Below are 12 films that contain selenium, each with its surface energy and mean nearest-neighbour distance as calculated with PET-OMat-S+D3(BJ) in UPET.

```
crystal            crystal structure    film  surface energy (J/m²)  mean nearest-neighbour distance (Å)
Cd2HgTe2Se(11-20)               P3m1   4.5 Å                  0.288                               2.6949
BiSbSe3(010)                      Cc  11.2 Å                  0.328                               2.6985
Cd5HgTe3Se3(010)                  Cm  20.0 Å                  0.366                               2.6814
CdSe(10-10)                 wurtzite   3.7 Å                  0.368                               2.5983
Zn2TeSe(11-20)                   R3m   8.3 Å                  0.438                               2.4695
ZnCdSe2(11-20)                   R3m  16.8 Å                  0.439                               2.4890
Ca2TeSe(11-20)                   R3m   4.7 Å                  0.474                               2.8043
In4Se3(110)                     Pnnm   9.3 Å                  0.492                               2.7414
Mg4TeSe3(010)                     Cm  10.8 Å                  0.534                               2.5597
MgZn4Se4S(11-20)                 R3m   8.0 Å                  0.550                               2.3913
SrAlGaSe4(101)                P4/nbm   9.6 Å                  0.720                               2.4626
LiGdSe2(11-20)                  R-3m   6.1 Å                  1.078                               2.6985
```

In this table the mean nearest-neighbour distance and the surface energy show no clear relation.